Crystals that contain oxygen, band gaps from calculation

The band gaps of 18 crystals that contain oxygen were calculated with LDA (VWN) in FLEUR and are tabulated below. All structures are those obtained by prior relaxation with rev-vdW-DF2. The mean atomic mass is not a calculated result but follows from the chemical formula.

```
crystal,mean atomic mass (u),band gap (eV)
Ge6O (P-31m),64.5,0.000
CuO (I4/mmm),39.8,0.000
ZnGeO2 (C2/m),42.5,0.850
Mg2CdSnO4 (Pm),43.0,0.508
WMoO4 (P-3m1),57.3,0.393
PbZrO3 (P4mm),69.3,2.150
Ge2As2O5 (P-3m1),41.7,0.000
ZrCuGe2O5 (P3m1),42.2,0.000
CuO (wurtzite),39.8,0.000
BaSnCO (P3m1),71.0,0.000
SrSnCO (P3m1),58.6,0.260
CdSn3O4 (P4mm),66.6,0.464
MgO (P4/mmm),20.2,1.804
In2Ge2O5 (P-3m1),50.5,0.258
CdPbO2 (P4mm),87.9,1.388
ZnSnO2 (P2_1/m),54.0,1.104
SnPbCO (P3m1),88.5,0.000
SnO (Pmn2_1),67.4,1.372
```

The mean atomic mass of CdSn3O4 (66.6 u) is close to that of SnO (67.4 u), while the band gap is 0.464 eV and 1.372 eV respectively. No consistent connection between mean atomic mass and band gap appears in the table.